We calculated the formation energy, density of states at the Fermi level and mean nearest-neighbour distance of 8 crystals of space group R3 with PBEsol, running the calculations in the unnamed plane-wave code. The table gathers the results. The mean atomic mass was not calculated in the usual sense. You can get it from the formula alone.

```
crystal	formation energy (eV/atom)	DOS at the Fermi level (states/eV per atom)	mean atomic mass (u)	mean nearest-neighbour distance (Å)
Al4CoNi3	-0.58	0.69	43	2.3845
CoNi3Si4	-0.57	0.24	43	2.3294
CoNi3Ge4	-0.24	0.59	66	2.4054
CoNi3Sn4	-0.07	0.56	89	2.6143
FeIr3Sn4	-0.02	0.62	138	2.6718
CoIr3Sn4	-0.07	0.20	139	2.6759
Ir3RuSn4	-0.08	0.75	144	2.7060
PtIr3Sn4	-0.15	0.46	156	2.7067
```

Start by finding the ends of the range. PtIr3Sn4 has the largest mean nearest-neighbour distance in the table, 2.7067 Å, and CoNi3Si4 has the smallest mean nearest-neighbour distance, 2.3294 Å. In this table, mean atomic mass and mean nearest-neighbour distance tend to move in the same direction, with a higher mean atomic mass in most cases pairing with a larger mean nearest-neighbour distance. In CoNi3Si4 2.3294 Å, CoNi3Ge4 2.4054 Å, CoNi3Sn4 2.6143 Å, a single element is replaced by the next one down its group each time, and the mean nearest-neighbour distance goes up with each replacement.